# Distance to the site's neighbours and change in volume per atom across point defects in crystals that contain zirconium

I ran MACE-MPA-0 calculations in MACE 0.3.16 for 16 point defects in crystals that contain zirconium. The table gives their distance to the site's neighbours and change in volume per atom.

```
crystal      crystal structure                                               defect  mean distance to neighbours (Å)  change in volume (%)
Zr4Pt3RuSi4                 Pm                           Sb-doped, cell of 24 atoms                             2.80                 2.315
ZrHfC2                  P4/mmm                            P-doped, cell of 32 atoms                             2.48                 2.133
Zr                        Cmcm  6.25% Ca, −1.5% biaxial strain in the (10-10) plane                             3.27                 1.161
Li2ZrTeO6                   R3                           Zn-doped, cell of 40 atoms                             2.02                 0.950
BaZrO3                  I4/mcm                            F-doped, cell of 30 atoms                             2.28                 0.381
Zr5Ge3                P6_3/mcm                                             16.7% Ga                             2.97                 0.349
Zr4HfN5                   R-3m                            C-doped, cell of 30 atoms                             2.29                 0.344
ZrHf3N4                   Pmmm                                              6.25% C                             2.26                 0.263
Zr4CN3                    Cmmm                            O-doped, cell of 32 atoms                             2.38                 0.050
ZrCoBi            half-Heusler                                             6.25% Fe                             2.67                 0.014
Zr3O                      R-3c                            H-doped, cell of 32 atoms                             2.31                -0.307
Zr3NbC4                   R-3m                           Hf-doped, cell of 32 atoms                             2.33                -0.331
ZrTa3C4                   C2/m                                              8.33% W                             2.25                -0.364
ZrTiSi4                   Amm2                                               20% Sc                             2.78                -0.411
ZrCoP2                  P4/nmm                                               25% Hf                             2.77                -0.514
ZrTaPb2O6               P4/mmm                                              16.7% N                             2.08                -0.784
```

In this set, the change in volume per atom doesn't follow the distance to the site's neighbours in any clear direction. Sb-doped Zr4Pt3RuSi4 has a distance to the site's neighbours of 2.80 Å and ZrTiSi4 with 20% Sc one of 2.78 Å, nearly the same. The change in volume per atom is 2.315 % for Sb-doped Zr4Pt3RuSi4 but -0.411 % for ZrTiSi4 with 20% Sc.